## Table of degree of spin polarisation near the Fermi level and maximum atomic spin moment for crystals that contain ruthenium

The table lists the calculated degree of spin polarisation near the Fermi level and maximum atomic spin moment of 6 crystals that contain ruthenium, obtained with PBEsol in VASP.

| crystal | degree of spin polarisation (%) | max. spin moment of an atom (μB) |
|---|---|---|
| Nb2CoRu (P4/mmm) | 8 | 1.15 |
| AlCuRu (Imma) | 14 | 0.44 |
| CoRu (NiAs type) | 15 | 1.12 |
| AlCoCuRu (I-4m2) | 20 | 1.18 |
| ZrMn2Ru4Mo (R-3m) | 60 | 3.35 |
| HfRuSn2O6 (C2/m) | 61 | 1.24 |

Among these crystals, HfRuSn2O6 has the highest degree of spin polarisation near the Fermi level, at 61 %, and Nb2CoRu the lowest degree of spin polarisation near the Fermi level, at 8 %. Where the maximum atomic spin moment is larger, the degree of spin polarisation near the Fermi level is mostly higher as well. Nb2CoRu runs against this tendency: its maximum atomic spin moment is larger than that of AlCuRu (1.15 μB vs. 0.44 μB), but its degree of spin polarisation near the Fermi level is lower (8 % vs. 14 %). Averaged over the 3 crystals that contain cobalt, the degree of spin polarisation near the Fermi level is 14 %. The remaining crystals average 45 %.